## Crystals of three elements: minimum optical phonon frequency and Debye temperature

Calculations with rev-vdW-DF2 in CP2K 2026.2 give the minimum optical phonon frequency and Debye temperature shown here. The set holds 11 crystals of three elements.

```
crystal,min. optical phonon at Γ (cm⁻¹),elastic Debye temperature (K)
B3AsP2 (Imm2),221,886
TaW2Mo (F-43m),170,360
YAlN2 (R-3m),159,606
Si2SnC (Fmm2),139,458
Al3AsP2 (I-4m2),106,475
BaLiSb (P-6m2),77,224
Al3SbAs2 (Imm2),74,345
GeSnS2 (R3m),53,251
KSnP (P6_3mc),41,248
SrAl2Te4 (I422),33,199
BaAl2Te4 (I422),29,188
```

Of all the crystals here, B3AsP2 has the highest Debye temperature. Its value is 886 K. The lowest Debye temperature is that of BaAl2Te4, 188 K. Minimum optical phonon frequency and Debye temperature tend to move together. Where the minimum optical phonon frequency is higher, the Debye temperature is mostly higher. Take TaW2Mo and Al3AsP2. TaW2Mo has the higher minimum optical phonon frequency, 170 cm⁻¹ against 106 cm⁻¹. But its Debye temperature is lower, 360 K against 475 K. Split the table in two. The 3 crystals that contain arsenic average 569 K in Debye temperature, the others 317 K.